# Calculated volume per atom and density of crystals of space group P3m1

MACE 0.3.16 calculations with MACE-MPA-0+D3(BJ) supplied the volume per atom and density of the 11 crystals of space group P3m1 tabulated below. Unlike the other columns, the mean atomic mass requires no calculation beyond the formula.

```
crystal       volume per atom (Å³)  mean atomic mass (u)  density (g/cm³)
ZnHg2SeS2                    24.88                 101.6              6.8
GaIn3N4                      14.73                  58.8              6.6
Mg2Hg4Te3Se3                 31.48                 122.6              6.5
AlAgO2                       10.98                  41.7              6.3
PbI2                         42.52                 153.7              6.0
HfTiSi2C4                    12.30                  41.3              5.6
Ga7InSe8                     25.30                  77.2              5.1
In4SeS3                      27.97                  79.3              4.7
Al4GaInN6                    11.39                  31.4              4.6
Li4I3Cl                      28.11                  55.5              3.3
K3BrCl2                      32.68                  44.7              2.3
```

The mean atomic mass and the volume per atom mostly rise together in this table. ZnHg2SeS2 runs against this tendency: its mean atomic mass of 101.6 u is higher than that of K3BrCl2 (44.7 u), yet its volume per atom, 24.88 Å³, is smaller than the 32.68 Å³ of K3BrCl2. Between AlAgO2, at 10.98 Å³, and PbI2, at 42.52 Å³, lie all other volumes per atom of the table. Some of these crystals exist only on paper, and calculations like these do not tell whether all of them can be made.